## Maximum atomic spin moment and maximum gap near the Fermi level across point defects in crystals that contain oxygen

Here are the maximum atomic spin moment and maximum gap near the Fermi level of 11 point defects in crystals that contain oxygen, as obtained from r2SCAN calculations with the unnamed code. All geometries come from an earlier relaxation with PBE.

```
crystal,crystal structure,defect,max. spin moment of an atom (μB),max. gap near the Fermi level (eV)
MgCoO2,Pmn2_1,"Co vacancy, cell of 31 atoms",2.6,0.9
In2O3,Pbca,"Zn-doped, cell of 40 atoms",0.2,1.1
TiMn2SnO6,R3,"In-doped, cell of 40 atoms",4.2,1.2
V2ZnO6,C2,"Zn-on-V antisite, cell of 36 atoms",0.8,1.2
ZrHfTi2O8,Pmm2,"In-doped, cell of 24 atoms",0.6,1.8
ZrTi3O8,Cm,"Zr vacancy, cell of 47 atoms",0.6,2.0
La2O3,P-3m1,11.1% P,0.5,2.5
Li2TaNbO6,R3,"Nb vacancy, cell of 39 atoms",0.9,2.7
Si2GeO6,C2,"Si vacancy, cell of 35 atoms",0.9,2.8
La2Ti2O7,Fd-3m,"Ce-doped, cell of 44 atoms",0.9,3.0
SiO2,P1,"B-doped, cell of 48 atoms",0.3,5.7
```

The extremes of the maximum gap near the Fermi level are B-doped SiO2 at 5.7 eV and the Co vacancy in MgCoO2 at 0.9 eV. There is no clear trend between the maximum atomic spin moment and the maximum gap near the Fermi level here.